### Point defects in crystals that contain zinc and their calculated change in volume per atom and distance to the site's neighbours

This table gives the change in volume per atom and distance to the site's neighbours of 11 point defects in crystals that contain zinc as calculated with PBEsol in VASP.

```
crystal,crystal structure,defect,change in volume (%),mean distance to neighbours (Å)
Zn3Cd2Te5,I-4m2,10% I,2.754,2.92
MgZnCd2Se4,Cm,"Bi-doped, cell of 32 atoms",1.698,2.87
ZnTe,P6_222,16.7% Bi,1.020,2.76
ZnSiAs2,I-42d,"Sb-doped, cell of 32 atoms",2.636,2.67
Zn2SeS,Pmn2_1,"Br-doped, cell of 32 atoms",3.436,2.66
CaZn5,P6/mmm,3.33% Al,0.443,2.60
ZnGeCS,I2_12_12_1,"Sb-doped, cell of 32 atoms",2.456,2.56
Mg3ZnO4,Cmmm,"8.33% Sb, −1% biaxial strain in the (001) plane",4.385,2.30
ZnAl2O4,spinel,"Sn-doped, cell of 28 atoms",5.306,2.15
ZnCdO2,P3m1,11.1% Mg,0.046,2.01
ZnAg2SiO4,Pc,"Ga-doped, cell of 32 atoms",0.892,1.85
```

The change in volume per atom spans from 0.046 % for ZnCdO2 with 11.1% Mg to 5.306 % for Sn-doped ZnAl2O4. Between the change in volume per atom and the distance to the site's neighbours, no consistent trend can be seen here.